Here 6 films with (111) faces are set side by side by their density of states near the Fermi level and work function. Every value was computed with PBE using GPAW 26.7.0. The crystal structures used here had previously been brought to equilibrium with LDA.

```json
[
  {"crystal": "Al3Co(111)", "crystal structure": "–", "film": "11 Å, Al at the surface", "DOS within 0.2 eV of the Fermi level (states/eV per atom)": 0.47, "work function (eV)": 4.252},
  {"crystal": "Al9Co5Ag6(111)", "crystal structure": "–", "film": "11 Å, Ag at the surface", "DOS within 0.2 eV of the Fermi level (states/eV per atom)": 0.47, "work function (eV)": 4.745},
  {"crystal": "Mg3Cd(111)", "crystal structure": "Cu3Au type", "film": "10.0 Å", "DOS within 0.2 eV of the Fermi level (states/eV per atom)": 0.46, "work function (eV)": 3.900},
  {"crystal": "In(111)", "crystal structure": "fcc", "film": "10.7 Å", "DOS within 0.2 eV of the Fermi level (states/eV per atom)": 0.39, "work function (eV)": 3.717},
  {"crystal": "Al9Co5Sb6(111)", "crystal structure": "–", "film": "11 Å, Sb at the surface", "DOS within 0.2 eV of the Fermi level (states/eV per atom)": 0.59, "work function (eV)": 3.623},
  {"crystal": "Al2Ru(111)", "crystal structure": "antifluorite", "film": "13.3 Å", "DOS within 0.2 eV of the Fermi level (states/eV per atom)": 0.39, "work function (eV)": 4.465}
]
```

Taken as a group, the 3 crystals that contain cobalt reach an average density of states near the Fermi level of 0.51 states/eV per atom, whereas the rest average 0.41 states/eV per atom. Comparing the density of states near the Fermi level with the work function reveals no obvious pattern among these crystals.